We calculate the surface energy and mean nearest-neighbour distance of 11 films with (0001) faces with r2SCAN in the unnamed plane-wave code, and the table below gives the results.

\begin{tabular}{lrrrr}
\hline
crystal & crystal structure & film & surface energy (J/m²) & mean nearest-neighbour distance (Å) \\
\hline
MoPb2(0001) & P6\_222 & 5.0 Å & 0.1 & 2.7793 \\
BaMo3Te3(0001) & P6\_3/m & 9.1 Å & 0.7 & 2.8000 \\
InMo3Te3(0001) & P6\_3/m & 6.9 Å & 0.8 & 2.7742 \\
BaMo3Se3(0001) & P6\_3/m & 11.2 Å & 0.9 & 2.6968 \\
MgNiO3(0001) & R-3 & 13.5 Å & 1.0 & 1.8778 \\
Pt2Bi3Sb(0001) & R-3 & 11.9 Å & 1.0 & 2.7452 \\
ScInO3(0001) & R-3 & 14.2 Å & 1.4 & 2.0632 \\
ZrFe6Ge4(0001) & R-3m & 6.6 Å & 1.5 & 2.5833 \\
MgTiO3(0001) & R-3 & 4.7 Å & 2.1 & 1.8097 \\
Ge3N4(0001) & P6\_3/m & 4.7 Å & 2.4 & 1.7800 \\
HfNi3(0001) & R-3m & 6.3 Å & 2.4 & 2.5595 \\
\hline
\end{tabular}

- Of all entries, BaMo3Te3(0001) shows the largest mean nearest-neighbour distance (2.8000 Å) and Ge3N4(0001) the smallest mean nearest-neighbour distance (1.7800 Å).
- In most cases, a larger mean nearest-neighbour distance goes with a lower surface energy.
- ZrFe6Ge4(0001) and MgNiO3(0001) go against this tendency: ZrFe6Ge4(0001) has the larger mean nearest-neighbour distance (2.5833 Å against 1.8778 Å), yet its surface energy is higher, 1.5 J/m² against 1.0 J/m².